Calculated mean nearest-neighbour distance, Debye temperature and minimum optical phonon frequency of crystals that contain ruthenium

The data cover 10 crystals that contain ruthenium. Their mean nearest-neighbour distance, Debye temperature and minimum optical phonon frequency were computed in Quantum ESPRESSO at the PBE level.

<table>
<tr><th>crystal</th><th>mean nearest-neighbour distance (Å)</th><th>elastic Debye temperature (K)</th><th>min. optical phonon at Γ (cm⁻¹)</th></tr>
<tr><td>LiIn2Ru (Heusler)</td><td>2.82</td><td>291.49</td><td>141</td></tr>
<tr><td>NbRu3 (Cu3Au type)</td><td>2.75</td><td>462.22</td><td>133</td></tr>
<tr><td>TiNbRu2 (Heusler)</td><td>2.71</td><td>363.96</td><td>171</td></tr>
<tr><td>TiTaRu2 (Heusler)</td><td>2.71</td><td>338.94</td><td>160</td></tr>
<tr><td>RuSb2 (Pnnm)</td><td>2.65</td><td>352.15</td><td>87</td></tr>
<tr><td>Al2NiRu (P4/mmm)</td><td>2.56</td><td>539.33</td><td>158</td></tr>
<tr><td>RuSi (P2_13)</td><td>2.39</td><td>498.08</td><td>159</td></tr>
<tr><td>ZrRu3C (Pm-3m)</td><td>2.21</td><td>556.41</td><td>159</td></tr>
<tr><td>ScRu3C (Pm-3m)</td><td>2.21</td><td>554.69</td><td>123</td></tr>
<tr><td>Ru3GaC (Pm-3m)</td><td>2.18</td><td>502.09</td><td>−67</td></tr>
</table>

- The highest Debye temperature in the table belongs to ZrRu3C, at 556.41 K. The lowest belongs to LiIn2Ru, at 291.49 K.
- The mean nearest-neighbour distance mostly falls as the Debye temperature rises. Crystals with a higher Debye temperature usually show a smaller mean nearest-neighbour distance.
- Against the trend, the mean nearest-neighbour distance of NbRu3 is larger than that of RuSb2, at 2.75 Å against 2.65 Å. This holds although the Debye temperature of NbRu3 is higher, at 462.22 K against 352.15 K.
- For the 3 crystals that contain carbon, the Debye temperature averages 537.73 K. For all others it averages 406.60 K.

A structure with an imaginary phonon frequency is not stable in that form. In the table, such frequencies appear with a negative sign.